### Calculated maximum gap near the Fermi level and maximum atomic spin moment for point defects in crystals that contain oxygen

Calculated values of maximum gap near the Fermi level and maximum atomic spin moment are given for 15 point defects in crystals that contain oxygen. The calculations used r2SCAN+D3(BJ) in the unnamed code. The crystal structures had been relaxed beforehand with r2SCAN.

| crystal | crystal structure | defect | max. gap near the Fermi level (eV) | max. spin moment of an atom (μB) |
|---|---|---|---|---|
| Nb2Cu3O8 | P-1 | W-doped, cell of 26 atoms | 1.0 | 0.67 |
| YScSi2O7 | C2 | Al-doped, cell of 33 atoms | 4.7 | 0.54 |
| Ba2CaMoO6 | I4/m | La-doped, cell of 30 atoms | 2.4 | 0.37 |
| ZrHfSi2O8 | I-4m2 | Si vacancy (site 2 of 2), cell of 35 atoms | 3.6 | 0.83 |
| Na2LiRh3O6 | C2/m | Na vacancy, cell of 35 atoms | 1.6 | 0.08 |
| VS2O8 | R3 | N-doped, cell of 33 atoms | 0.7 | 0.83 |
| ZrHf2TiO8 | I-4 | Nb-doped, cell of 24 atoms | 2.7 | 0.53 |
| YScSiO5 | C2 | F-doped, cell of 32 atoms | 4.7 | 0.27 |
| ZrHfO4 | I-4m2 | Zr vacancy, cell of 29 atoms | 3.3 | 0.67 |
| WSnO5 | Cm | In-doped, cell of 42 atoms | 1.6 | 0.83 |
| HfTi2VO8 | Pm | Ti vacancy (site 1 of 2), cell of 23 atoms | 0.6 | 0.64 |
| GaCuW2O8 | P2 | 12.5% N | 1.0 | 0.65 |
| HfO2 | P2_1/c | Na-doped, cell of 24 atoms | 3.8 | 0.78 |
| MgSc2GeO6 | P2_1/c | F-doped, cell of 40 atoms | 3.5 | 0.13 |
| BeTeO4 | I-4 | Te vacancy, cell of 29 atoms | 1.7 | 0.31 |

- No clear link between the maximum atomic spin moment and the maximum gap near the Fermi level appears in these data.
- Al-doped YScSi2O7 and Nb-doped ZrHf2TiO8 have nearly the same maximum atomic spin moment (0.54 μB and 0.53 μB) but clearly different maximum gap near the Fermi level: 4.7 eV against 2.7 eV.
- The 3 crystals that contain silicon have a mean maximum gap near the Fermi level of 4.3 eV, against 2.0 eV for the others.